Ionisation energy, effective electron mass and electron affinity in single layers

For 9 single layers, the ionisation energy, effective electron mass and electron affinity were calculated with PBE using CP2K, and the results are collected in the following table. Before these calculations, the structures had been relaxed with PBE+D3(BJ).

| crystal | ionisation energy (eV) | electron mass (mₑ) | electron affinity (eV) |
|---|---|---|---|
| W2SeS3 | 5.47 | 0.39 | 3.6 |
| ZrHf3Se4S4 | 5.83 | 0.35 | 5.2 |
| Nb2O5 | 9.31 | 0.71 | 6.5 |
| ZrHf3Se7S | 5.73 | 0.30 | 5.2 |
| WTeS | 4.75 | 0.62 | 3.3 |
| HfPt2S6 | 6.16 | 0.82 | 4.8 |
| WMoO4 | 6.57 | 0.42 | 5.4 |
| PtSnSe2S2 | 5.44 | 0.50 | 4.7 |
| HfSn2Se6 | 5.92 | 0.40 | 5.6 |

The highest ionisation energy in the table belongs to Nb2O5 (9.31 eV), while WTeS has the lowest (4.75 eV). As a rule, though not without exceptions, the crystals whose ionisation energy is higher are also those whose electron affinity is larger.

The comparison of HfPt2S6 with ZrHf3Se4S4 runs against this pattern. Although HfPt2S6 has a higher ionisation energy (6.16 eV versus 5.83 eV), its electron affinity of 4.8 eV is smaller than that of ZrHf3Se4S4 (5.2 eV). Grouping the table shows a difference in ionisation energy: a mean of 5.56 eV for the 6 crystals that contain sulfur, and 7.27 eV for the rest.